For 12 crystals of four elements, the band gap on the k-point mesh and maximum atomic spin moment were calculated with PBE+U, using VASP 6.6.1. The results are collected in the table that follows. A gap below 0.1 eV counts as zero.

| crystal | structure | gap on the k-point mesh (eV) | max. spin moment of an atom (μB) |
|---|---|---|---|
| Na2NiBiF7 | Ima2 | 4.1 | 1.83 |
| CsAlFeF6 | Imma | 4.1 | 3.79 |
| CsIn2FeF10 | Pmma | 3.7 | 4.43 |
| Mg2NiAs2O8 | P2_1/c | 3.3 | 1.82 |
| NaLi5Mn3F18 | C2 | 3.1 | 2.97 |
| SrLiNiF6 | P-31c | 2.6 | 2.34 |
| NaSrNiO3 | Cmce | 2.1 | 1.98 |
| BaVBO4 | Pnma | 1.9 | 1.90 |
| LiCoP2O7 | P1 | 1.2 | 3.16 |
| La4ZnCoO8 | Cmmm | 1.1 | 2.62 |
| Nb2V2Pt4O13 | Imm2 | 0.0 | 1.15 |
| Sr5V3Mn2O15 | P-3m1 | 0.0 | 3.96 |

Within this set, band gap on the k-point mesh and maximum atomic spin moment vary without an evident link.